This table gives computed band gap and effective hole mass for 6 crystals that contain phosphorus. The calculations used RPBE as implemented in SIESTA. Before computing these properties, we relaxed each structure with r2SCAN. The mean atomic mass is not a computed result. It follows directly from the chemical formula.

\begin{tabular}{lrrr}
\hline
crystal & band gap (eV) & hole mass (mₑ) & mean atomic mass (u) \\
\hline
Al2B4PN5 (C222) & 2.168 & 0.7 & 16.52 \\
Al2B4P5N (C222) & 0.457 & 0.4 & 22.17 \\
AlB2P3 (I-4m2) & 0.731 & 0.3 & 23.59 \\
SrMg2AsP (P4mm) & 1.698 & 0.6 & 48.43 \\
SrZn2AsP (P4mm) & 0.394 & 0.3 & 64.86 \\
CsSnP (P4/nmm) & 0.799 & 1.2 & 94.20 \\
\hline
\end{tabular}

The band gap reaches its maximum of 2.168 eV for Al2B4PN5. Its minimum, 0.394 eV, belongs to SrZn2AsP. A larger band gap usually goes with a larger effective hole mass in this set. Al2B4PN5 and CsSnP run against this trend. Al2B4PN5 has the larger band gap (2.168 eV against 0.799 eV). Yet its effective hole mass is smaller (0.7 mₑ against 1.2 mₑ).